### Single layers: work function and density of states near the Fermi level

The values in this table are work function and density of states near the Fermi level for 10 single layers, calculated in VASP 6.6.1 at the r2SCAN level. For the structures themselves, a relaxation with PBE was done first, and these calculations start from it.

| crystal | work function (eV) | DOS within 0.2 eV of the Fermi level (states/eV per atom) |
|---|---|---|
| ReWS4 | 4.445 | 0.5 |
| ReMoTe4 | 4.530 | 0.3 |
| YCBr | 4.555 | 0.3 |
| Au2Te2S | 4.904 | 0.6 |
| FeS | 4.941 | 0.4 |
| TaWTe4 | 4.985 | 0.6 |
| In2Te2S | 5.392 | 0.3 |
| ZrTiWS6 | 5.593 | 0.6 |
| TiReS4 | 5.938 | 0.3 |
| NbWMoS6 | 5.995 | 0.3 |

Comparing the density of states near the Fermi level with the work function across the table, no obvious trend shows up. The 7 crystals that contain sulfur have a mean work function of 5.315 eV, while the rest average 4.690 eV. NbWMoS6 has the largest work function, at 5.995 eV, while ReWS4 has the smallest, at 4.445 eV.